# Germanium vacancies in crystals that contain germanium: maximum shift of a host atom, defect formation energy and outward shift of the neighbours

PET-MAD-S 1.6 calculations in UPET supplied the maximum shift of a host atom, defect formation energy and outward shift of the neighbours of the 14 germanium vacancies in crystals that contain germanium in the following table.

| crystal | crystal structure | defect | max. shift of a host atom (Å) | defect formation energy (eV) | mean outward shift of neighbours (Å) |
|---|---|---|---|---|---|
| Ge3SnTe2Se2 | Pm | Ge vacancy (site 1 of 3), cell of 31 atoms | 0.46 | 0.2 | 0.230 |
| Ge3C | P3m1 | Ge vacancy (site 5 of 6), cell of 31 atoms | 0.42 | 1.7 | 0.198 |
| GeSeS | – | Ge vacancy, sheet, cell of 47 atoms | 1.16 | 2.4 | −0.025 |
| ZnGeP2 | I-42d | Ge vacancy, cell of 31 atoms | 0.07 | 4.4 | −0.042 |
| Si2Ge | Pm | Ge vacancy (site 4 of 4), cell of 23 atoms | 0.28 | 3.7 | −0.161 |
| Si5Ge | Imm2 | Ge vacancy, cell of 29 atoms | 0.50 | 4.0 | −0.275 |
| SiGe3 | Imm2 | Ge vacancy (next to 4 Ge), cell of 31 atoms | 0.45 | 2.7 | −0.286 |
| Ge7Sn | P3m1 | Ge vacancy (site 7 of 7), cell of 31 atoms | 0.40 | 2.5 | −0.306 |
| Si3Ge7 | R3m | Ge vacancy (site 7 of 7), cell of 29 atoms | 0.39 | 2.7 | −0.354 |
| SiGe5 | Imm2 | Ge vacancy (next to 3 Ge and 1 Si), cell of 29 atoms | 0.42 | 2.9 | −0.377 |
| Ge4Sn | Imm2 | Ge vacancy (site 5 of 5), cell of 29 atoms | 0.46 | 2.4 | −0.382 |
| SiGe7 | R3 | Ge vacancy (site 2 of 3), cell of 31 atoms | 1.18 | 1.4 | −0.456 |
| GeSn | P3m1 | Ge vacancy (next to 3 Ge and 1 Sn), cell of 31 atoms | 2.07 | 1.0 | −0.530 |
| Ge2Sn | P-3m1 | Ge vacancy (next to 3 Ge and 1 Sn), cell of 23 atoms | 2.03 | 0.5 | −0.549 |

The defect formation energy and the maximum shift of a host atom broadly run against each other: crystals whose defect formation energy is higher mostly have a smaller maximum shift of a host atom. An exception is the Ge vacancy in Si5Ge: its defect formation energy is higher than that of the Ge vacancy in Ge7Sn (4.0 eV against 2.5 eV), yet its maximum shift of a host atom is larger (0.50 Å against 0.40 Å). Another exception is found for the Ge vacancy in SiGe7 and the Ge vacancy in Ge3SnTe2Se2. The defect formation energy of the Ge vacancy in SiGe7 (1.4 eV) is higher than that of the Ge vacancy in Ge3SnTe2Se2 (0.2 eV), whereas the maximum shift of a host atom of the Ge vacancy in SiGe7, at 1.18 Å, is larger than the 0.46 Å obtained for the Ge vacancy in Ge3SnTe2Se2. The defect formation energy ranges from 0.2 eV for the Ge vacancy in Ge3SnTe2Se2 to 4.4 eV for the Ge vacancy in ZnGeP2. A mean defect formation energy of 1.3 eV is found for the 5 crystals that contain tin, and of 2.9 eV for the rest.